For 10 crystals of three elements, the table lists formation energy and mean nearest-neighbour distance. These are calculated values, obtained with PET-OMat-S in UPET.

| crystal | structure | formation energy (eV/atom) | mean nearest-neighbour distance (Å) |
|---|---|---|---|
| Zn4CuRe3 | Im-3m | 0.45 | 2.6304 |
| W5Mo3N8 | C2/m | -0.35 | 2.1736 |
| Al5GaP6 | P31m | -0.59 | 2.3820 |
| Pt4Bi5P3 | R3 | -0.26 | 2.5628 |
| ScCrC2 | P6_3/mmc | -0.38 | 1.8852 |
| Zn2SeS | R3m | -0.75 | 2.3909 |
| In6SbAs5 | Cm | -0.20 | 2.6934 |
| Zr2InS3 | P-3m1 | -1.26 | 2.7337 |
| Ti5Al10Mo | P4mm | -0.39 | 2.7489 |
| GaBC | P-6m2 | 0.24 | 1.9772 |

The mean nearest-neighbour distance does not follow the formation energy in any clear way in this set. The formation energy is highest for Zn4CuRe3, at 0.45 eV/atom, and lowest for Zr2InS3, at -1.26 eV/atom.